**Density and volume per atom of crystals of space group C2/m**

Here we list density and volume per atom for 14 crystals of space group C2/m. The calculations used rev-vdW-DF2 and were run in VASP. The mean atomic mass is not a calculated result. It follows from the formula.

```
crystal     mean atomic mass (u)  density (g/cm³)  volume per atom (Å³)
MnCl2                         42            3.146                22.140
FeH2O2                        18            3.651                 8.175
PdAs2S6                       50            4.182                19.791
PdCl2                         59            4.234                23.181
Ga2SeS                        63            4.435                23.446
NiPbI4                       129            6.090                35.152
VFe2Se4                       68            6.118                18.555
AlCuSb4Te8                   114            6.407                29.588
ReMoS4                        68            6.449                17.613
MnBiSe3                      100            6.744                24.665
HfTeS                        113            7.037                26.599
Au2WS4                       101            7.037                23.800
PtWS4                         85            7.438                18.870
TaMoSe4                       99            7.738                21.201
```

Sorting by volume per atom roughly sorts by mean atomic mass too. Crystals with a larger volume per atom mostly have a higher mean atomic mass. MnCl2 is an exception. Its volume per atom is larger than that of ReMoS4 (22.140 Å³ against 17.613 Å³). Yet its mean atomic mass is lower: 42 u against 68 u. The volume per atom is largest for NiPbI4 and smallest for FeH2O2. The values are 35.152 Å³ and 8.175 Å³.